# Crystals of two elements: elastic constant C44, elastic constant C33 and Poisson's ratio

Each row gives elastic constant C44, elastic constant C33 and Poisson's ratio for one of 7 crystals of two elements. The numbers were calculated with PET-OMat-S, using UPET.

| crystal | structure | C44 (GPa) | C33 (GPa) | Poisson's ratio |
|---|---|---|---|---|
| Al3Co2 | P-3m1 | 72.3 | 272.29 | 0.268 |
| CaLi2 | P6_3/mmc | 3.0 | 20.97 | 0.365 |
| Cu5W | P6_322 | 29.0 | 252.85 | 0.371 |
| MoP | I4_1md | 102.0 | 312.14 | 0.273 |
| TaN | NiAs type | 188.2 | 573.99 | 0.284 |
| Ge3C | P-4m2 | 70.8 | 139.02 | 0.273 |
| WP | I4_1md | 97.8 | 323.95 | 0.295 |

The elastic constant C44 tends to follow the elastic constant C33. Higher values of one mostly come with higher values of the other. Cu5W and Ge3C go against this tendency. Cu5W has the higher elastic constant C33 (252.85 GPa against 139.02 GPa), but its elastic constant C44 is lower (29.0 GPa against 70.8 GPa).